## Films with (11-20) faces that contain hydrogen: electron affinity, band gap and surface energy

This exercise uses 11 films with (11-20) faces that contain hydrogen. Their electron affinity, band gap and surface energy come from calculations with PBE in VASP.

| crystal | crystal structure | film | electron affinity (eV) | band gap (eV) | surface energy (J/m²) |
|---|---|---|---|---|---|
| SrGa2H2(11-20) | P-3m1 | 4.4 Å | 3.18 | 0.3 | 0.760 |
| CaGaGeH(11-20) | P3m1 | 10.4 Å | 3.63 | 0.5 | 0.731 |
| Ca2HN(11-20) | P-3m1 | 7.0 Å | 1.59 | 0.8 | 0.892 |
| ScH2Cl(11-20) | P6/mmm | 7.1 Å | 4.26 | 1.2 | 0.405 |
| CsRbH2(11-20) | R-3m | 4.4 Å | 0.89 | 2.3 | 0.171 |
| RbKH2(11-20) | R-3m | 8.3 Å | 0.95 | 2.4 | 0.259 |
| Cs3HBr2(11-20) | P-6m2 | 9.8 Å | 1.28 | 2.5 | 0.125 |
| Sr2H3I(11-20) | P-3m1 | 8.5 Å | 1.32 | 2.6 | 0.376 |
| LiMgH3(11-20) | R3c | 7.4 Å | 2.39 | 3.0 | 0.600 |
| AlH3(11-20) | R-3c | 4.5 Å | 3.38 | 3.0 | 0.538 |
| LiHF2(11-20) | R-3m | 4.6 Å | 1.34 | 7.1 | 0.277 |

Of all the crystals, Ca2HN(11-20) has the highest surface energy. It is 0.892 J/m². At the other end stands Cs3HBr2(11-20), with 0.125 J/m². There is a trend. A higher surface energy tends to go with a larger electron affinity. Ca2HN(11-20) has a higher surface energy than ScH2Cl(11-20) (0.892 J/m² against 0.405 J/m²). Yet its electron affinity is smaller: 1.59 eV against 4.26 eV.